**Calculated electron affinity and minimum direct gap of sheets that contain oxygen**

For 9 sheets that contain oxygen, the electron affinity and minimum direct gap were calculated with r2SCAN+D3(BJ), using GPAW, and are collected in the following table.

```
crystal,form,electron affinity (eV),minimum direct gap (eV)
AlHO2,3 layers,0.72,5.26
CaH2O2,3 layers,0.62,4.52
As2O3,3 layers,2.21,4.03
ZrMo2O8,single layer,5.52,3.77
PbO,3 layers,2.34,2.93
PtO2,3 layers,5.43,2.38
Ge2CO2,3 layers,5.71,2.08
Sb2S2O,2 layers,3.59,1.94
Bi2S2O,2 layers,4.20,0.89
```

The minimum direct gap is largest for AlHO2 (5.26 eV) and smallest for Bi2S2O (0.89 eV). The minimum direct gap and the electron affinity broadly run in opposite directions: the crystals with a larger minimum direct gap mostly have a smaller electron affinity. This does not hold for ZrMo2O8 and Sb2S2O. The minimum direct gap of ZrMo2O8 is larger (3.77 eV against 1.94 eV), but its electron affinity is larger, at 5.52 eV against 3.59 eV.